## Crystals that contain oxygen: net spin moments per atom

For 9 crystals that contain oxygen we calculated net spin moments per atom with RPBE, using VASP, and collected the results in the table. These calculations start from structures that had already been relaxed with PBEsol. Unlike the other columns, the mean atomic mass comes from the formula and was not calculated.

\begin{tabular}{lrr}
\hline
crystal & net moment per atom (μB) & mean atomic mass (u) \\
\hline
FeCo2O4 (spinel) & 0.571 & 34.0 \\
TiNi4SnO8 (F-43m) & 0.570 & 37.8 \\
GeNi2O4 (spinel) & 0.554 & 36.3 \\
SrCoO3 (cubic perovskite) & 0.477 & 38.9 \\
ZnNi2O4 (spinel) & 0.286 & 35.3 \\
CoCuIr4O8 (F-43m) & 0.227 & 72.8 \\
Ti2AlGaO6 (R3) & 0.200 & 28.8 \\
Sr2IrS2O2 (I4/mmm) & 0.130 & 66.2 \\
TiAlGa2O6 (R3) & 0.100 & 31.0 \\
\hline
\end{tabular}

For the net spin moment per atom, the two ends of the table are TiAlGa2O6 at 0.100 μB and FeCo2O4 at 0.571 μB. The net spin moments per atom do not follow the mean atomic masses in any recognisable pattern. Averaged over the 3 crystals that contain nickel, the net spin moment per atom is 0.470 μB, against 0.284 μB for the rest.